Values of minimum direct gap, ionisation energy and electron affinity for films that contain zinc

Here we look at 7 films that contain zinc. For each one the table gives minimum direct gap, ionisation energy and electron affinity, calculated with PBEsol+D3 using GPAW. The crystal structures were relaxed beforehand with PBEsol, a different method from the one used for these values.

```
crystal            crystal structure                   film  minimum direct gap (eV)  ionisation energy (eV)  electron affinity (eV)
ZnGeN2(010)                   Pna2_1                  9.6 Å                      1.7                   6.111                    4.44
ZnSnP2(110)                    I-42d                  7.9 Å                      1.1                   5.174                    4.55
ZnS(110)                 zinc blende                  9.5 Å                      2.4                   6.030                    3.65
MgZnNF(11-20)                  P-6m2                  5.3 Å                      1.5                   4.589                    3.21
Na2ZnGeO4(010)                C222_1                  7.7 Å                      2.4                   4.912                    2.51
Zn2Cd2TeS3(11-20)               P3m1                 10.1 Å                      1.2                   5.190                    4.00
ZnO(10-10)                         –  8 Å, O at the surface                      1.0                   5.860                    4.88
```

Most crystals with a larger minimum direct gap have a smaller electron affinity. This is a tendency, not a strict rule. The tendency does not hold everywhere. Take ZnGeN2(010) and MgZnNF(11-20). The minimum direct gap of ZnGeN2(010) is 1.7 eV and that of MgZnNF(11-20) is 1.5 eV, so ZnGeN2(010) has the larger minimum direct gap. Even so, the electron affinity of ZnGeN2(010) is larger than that of MgZnNF(11-20), 4.44 eV compared with 3.21 eV. For the electron affinity, the two ends of the range are ZnO(10-10) and Na2ZnGeO4(010). ZnO(10-10) sits at the top with 4.88 eV, and Na2ZnGeO4(010) sits at the bottom with 2.51 eV.